**Substitution energy, change in volume per atom and maximum atomic spin moment calculated for point defects in crystals that contain lithium**

The table lists the substitution energy, change in volume per atom and maximum atomic spin moment of 8 point defects in crystals that contain lithium, as calculated with PBE in VASP 6.6.1.

| crystal | crystal structure | defect | substitution energy (eV) | change in volume (%) | max. spin moment of an atom (μB) |
|---|---|---|---|---|---|
| Li2TaNbO6 | R3 | Zr-doped, cell of 40 atoms | 0.9 | 1.4 | 0.1 |
| Li2HfWO6 | R3 | Sc-doped, cell of 40 atoms | 2.9 | 0.3 | 0.1 |
| Li4TiO4 | Cmcm | Sc-doped, cell of 36 atoms | 2.9 | 1.8 | 0.2 |
| LiSi2N3 | Cmc2_1 | Sb-doped, cell of 36 atoms | 6.5 | 3.9 | 0.2 |
| Li2ZrO3 | C2/c | Pb-doped, cell of 36 atoms | 5.8 | 8.9 | 0.3 |
| LiF | I4/mmm | Hg-doped, +0.5% biaxial strain in the (001) plane, cell of 32 atoms | 6.6 | 14.6 | 0.4 |
| Li2Si2O5 | Ccc2 | V-doped, cell of 36 atoms | 1.8 | 2.1 | 0.9 |
| Li9Al4 | C2/m | Fe-doped, cell of 26 atoms | 1.8 | -0.8 | 2.7 |

The change in volume per atom ranges from -0.8 % for Fe-doped Li9Al4 to 14.6 % for Hg-doped LiF. Where the substitution energy is higher, the change in volume per atom is, as a rule, larger too. Against this trend, the change in volume per atom of Sc-doped Li2HfWO6 (0.3 %) is smaller than that of V-doped Li2Si2O5 (2.1 %), even though the substitution energy of Sc-doped Li2HfWO6 (2.9 eV) is higher than that of V-doped Li2Si2O5 (1.8 eV).

Only neutral defects are considered, and the energies are stated for exchange of atoms with the pure elements.